## Crystals of the NiAs type: lattice parameter a and electronic permittivity

The table contains 7 crystals of the NiAs type together with their lattice parameter a and electronic permittivity, which were calculated with PBE in VASP 6.6.1.

| crystal | a (Å) | electronic relative permittivity |
|---|---|---|
| GaN | 3.01 | 9.340 |
| BeS | 3.30 | 9.081 |
| LiCl | 3.60 | 2.969 |
| BaO | 3.81 | 4.493 |
| LiBr | 3.86 | 3.439 |
| LiI | 4.24 | 4.168 |
| KI | 4.97 | 2.797 |

- I found that a larger lattice parameter a usually went together with a lower electronic permittivity.
- The trend was broken by LiI and LiCl: although the lattice parameter a of LiI (4.24 Å) was larger than that of LiCl (3.60 Å), its electronic permittivity (4.168) was higher than that of LiCl (2.969).
- The mean electronic permittivity was 3.525 for the 3 crystals that contain lithium and 6.428 for the remaining ones.
- In the series LiCl 2.969, LiBr 3.439, LiI 4.168, only one element changed, moving down a group of the periodic table, and the electronic permittivity increased at every step.